# Maximum zone-centre phonon frequency without LO shift, volume per atom and formation energy of crystals of space group P3m1

We ran PET-OMAD-S in UPET 0.3.1 on 17 crystals of space group P3m1. What came out is the maximum zone-centre phonon frequency without LO shift, volume per atom and formation energy you see in the table. The mean atomic mass is here for reference. It's fixed by the formula, not computed.

| crystal | max. phonon at Γ, no LO shift (cm⁻¹) | volume per atom (Å³) | formation energy (eV/atom) | mean atomic mass (u) |
|---|---|---|---|---|
| Al2Ga4PN5 | 762.6 | 12.232 | −0.73 | 36 |
| GeSnC4 | 1224.4 | 10.871 | 1.12 | 40 |
| MgCu3Se2S2 | 306.6 | 19.551 | −0.36 | 55 |
| GaBSbAs | 683.0 | 19.581 | 0.23 | 69 |
| AlIn2As3 | 343.5 | 26.390 | −0.25 | 80 |
| ZnCd2TeS2 | 301.9 | 25.713 | −0.50 | 80 |
| GaIn2SbP2 | 333.4 | 26.367 | −0.11 | 81 |
| TaNb2MoC2 | 659.2 | 13.345 | −0.48 | 81 |
| ZrHf2CN2 | 624.4 | 11.828 | −1.69 | 81 |
| Ga2InBiN2 | 675.1 | 18.002 | −0.06 | 82 |
| MgCu2Te3 | 284.5 | 27.129 | −0.19 | 89 |
| Zn3Hg3TeS5 | 327.1 | 23.545 | −0.41 | 90 |
| In6SbAs4P | 298.7 | 28.758 | −0.16 | 95 |
| ZnCd3Hg2Se5S | 278.2 | 26.829 | −0.44 | 103 |
| ZnPbTeSe | 201.6 | 31.552 | −0.31 | 120 |
| Hg3Te2S | 238.7 | 31.437 | −0.12 | 148 |
| Hf3Ta2 | 156.0 | 19.997 | 0.17 | 179 |

For the formation energy, the two ends are GeSnC4 at 1.12 eV/atom and ZrHf2CN2 at −1.69 eV/atom. Compare the mean atomic mass with the formation energy. There's no clear pattern in this table. ZrHf2CN2 and Ga2InBiN2 have nearly equal mean atomic masses, 81 u and 82 u. Their formation energies differ clearly, −1.69 eV/atom and −0.06 eV/atom. Split the table. The 3 crystals that contain nitrogen have a mean formation energy of −0.83 eV/atom. The others have −0.13 eV/atom.